# Crystals that contain gallium: elastic constant C44, bulk modulus and c-axis lattice thermal conductivity at 300 K

We calculated elastic constant C44, bulk modulus and c-axis lattice thermal conductivity at 300 K for 6 crystals that contain gallium. The method was PET-MAD-S 1.6. The program was UPET 0.3.1. The results are listed below. Whether all of these crystals can be made is not shown by these calculations. Some have never been made.

| crystal | C44 (GPa) | bulk modulus (GPa) | c-axis lattice thermal conductivity at 300 K (W/(m K)) |
|---|---|---|---|
| YAl2GaN4 (P-42m) | 92.73 | 171.9 | 40.9 |
| Al3GaInN5 (R3m) | 82.57 | 182.1 | 28.6 |
| AlGa2As3 (I-4m2) | 51.83 | 65.3 | 25.8 |
| GaIn2As2P (I-4m2) | 41.71 | 60.3 | 18.6 |
| GaIn2SbAs2 (I-4m2) | 35.17 | 52.7 | 7.2 |
| Ga7Sb6As (R3m) | 27.58 | 51.2 | 20.1 |

- A higher bulk modulus tends to go with a higher elastic constant C44.
- Compare Al3GaInN5 with YAl2GaN4. The bulk modulus of Al3GaInN5, 182.1 GPa, is higher than the 171.9 GPa of YAl2GaN4. The elastic constant C44 of Al3GaInN5, 82.57 GPa, is lower than the 92.73 GPa of YAl2GaN4. This goes against the tendency.
- The 3 crystals that contain aluminium have a mean bulk modulus of 139.8 GPa. The others have a mean of 54.7 GPa.
- The bulk modulus ranges from 51.2 GPa for Ga7Sb6As to 182.1 GPa for Al3GaInN5.